### Results for films with (001) faces: mean nearest-neighbour distance, surface energy and density of states near the Fermi level

The following table contains 8 films with (001) faces. For each, the mean nearest-neighbour distance, surface energy and density of states near the Fermi level were computed with PBEsol in Quantum ESPRESSO.

```
crystal          crystal structure    film  mean nearest-neighbour distance (Å)  surface energy (J/m²)  DOS within 0.2 eV of the Fermi level (states/eV per atom)
WMo2Si2Ge4(001)               C2/m   6.2 Å                                 2.58                  1.713                                                        0.7
YCrO4(001)                  I4_1/a   8.4 Å                                 1.79                  0.706                                                        0.4
CuAuSn2(001)                  Pnnm   8.6 Å                                 2.66                  0.890                                                        0.4
YS(001)                  rock salt   8.2 Å                                 2.65                  0.673                                                        0.3
NiAu(001)                     C2/m  17.1 Å                                 2.53                  1.582                                                        1.3
Cu(001)                        fcc  14.3 Å                                 2.50                  1.838                                                        0.3
Ti(001)                        fcc   6.1 Å                                 2.77                  1.817                                                        2.3
Hf3C2N(001)                 I4/mmm  20.6 Å                                 2.24                  2.022                                                        0.2
```

The highest surface energy in the table belongs to Hf3C2N(001) (2.022 J/m²), the lowest to YS(001) (0.673 J/m²). No clear relation between the mean nearest-neighbour distance and the surface energy can be seen in this table.